Films with (001) faces that contain oxygen: ionisation energy, electron affinity and minimum direct gap

The table below lists 6 films with (001) faces that contain oxygen with their ionisation energy, electron affinity and minimum direct gap, all calculated with HSE06@PBE in GPAW. Before these calculations, the structures had been relaxed with r2SCAN.

```
crystal	crystal structure	film	ionisation energy (eV)	electron affinity (eV)	minimum direct gap (eV)
Al2Ge2O7(001)	C2/c	13.7 Å	9.2	3.803	5.4
MgHf2O5(001)	Cmcm	10.4 Å	6.7	1.502	5.4
Sr2PdO3(001)	Immm	12.7 Å	4.1	2.065	2.2
MgGeO3(001)	Pnma	5.0 Å	7.5	3.558	4.1
Ga2O3(001)	C2/m	22.6 Å	8.1	5.210	2.9
ZrGeO4(001)	I4_1/a	5.3 Å	8.7	3.099	5.7
```

The extremes of the electron affinity are Ga2O3(001) at 5.210 eV and MgHf2O5(001) at 1.502 eV. There is a tendency for the ionisation energy to be higher where the electron affinity is larger. Sr2PdO3(001) and MgHf2O5(001) go against this: the electron affinity of Sr2PdO3(001) is larger (2.065 eV against 1.502 eV), yet its ionisation energy is lower (4.1 eV against 6.7 eV).